## Results for crystals that contain yttrium: density and Poisson's ratio

We report the density and Poisson's ratio of 9 crystals that contain yttrium. All values were computed with PET-OMAD-S in UPET 0.3.1.

```
crystal    structure  density (g/cm³)  Poisson's ratio
YAg2          I4/mmm             8.24             0.32
Y3ScAg4        Im-3m             6.99             0.33
YSc2In2N5       Cmcm             6.41             0.24
YScCu2       Heusler             5.90             0.34
YSc2InN4      I4/mmm             5.87             0.24
Y6ScAlN8        P2/m             5.65             0.24
Y2SbP         P4/mmm             5.38             0.26
YSc2AlN4          Cm             4.79             0.21
NaYSe2          R-3m             4.49             0.23
```

YAg2 has the highest density in the table, at 8.24 g/cm³. NaYSe2 has the lowest, at 4.49 g/cm³. A higher Poisson's ratio usually goes with a higher density in this set. An exception appears for YScCu2 and YAg2. Their Poisson's ratios are 0.34 and 0.32, so the Poisson's ratio of YScCu2 is higher. Their densities are 5.90 g/cm³ and 8.24 g/cm³, so the density of YScCu2 is lower.